For 9 crystals of space group P3m1, the band gaps were calculated with PBE0@PBE in GPAW 26.7.0, and the results are collected in the following table. The geometries had been obtained in advance by relaxation with r2SCAN. The mean atomic mass given in the table is not a result of the calculations but follows directly from the formula. Whether each of these crystals can actually be made is not established by such calculations. Some are known only as computed structures.

```
crystal,band gap (eV),mean atomic mass (u)
Zn3HgSe4,1.8,89.08
ZnHgS2,1.9,82.52
HfSi3O8,6.9,32.56
Mg3Cd3Te5Se,2.1,93.93
MgZnTeSe,2.0,74.06
Cd2TeSe,1.5,107.85
MgCdHgSe3,1.7,95.70
MgSnTeSe,1.4,87.40
SiC,3.6,20.05
```

The values of the band gap extend from 1.4 eV, obtained for MgSnTeSe, up to 6.9 eV, obtained for HfSi3O8. As a rule, though not without exceptions, the crystals with the larger band gaps are those with the lower mean atomic masses. The tendency does not hold for Mg3Cd3Te5Se and ZnHgS2. Here Mg3Cd3Te5Se has the larger band gap (2.1 eV, against 1.9 eV for ZnHgS2), but its mean atomic mass, 93.93 u, is higher than the 82.52 u found for ZnHgS2. Another deviation is observed for MgCdHgSe3 and MgSnTeSe. Of the two, the larger band gap belongs to MgCdHgSe3, at 1.7 eV against 1.4 eV, whereas the mean atomic mass of MgCdHgSe3 is higher, at 95.70 u against 87.40 u. Averaged over the 6 crystals that contain selenium, the band gap amounts to 1.8 eV. For the rest of the table the corresponding mean is 4.1 eV.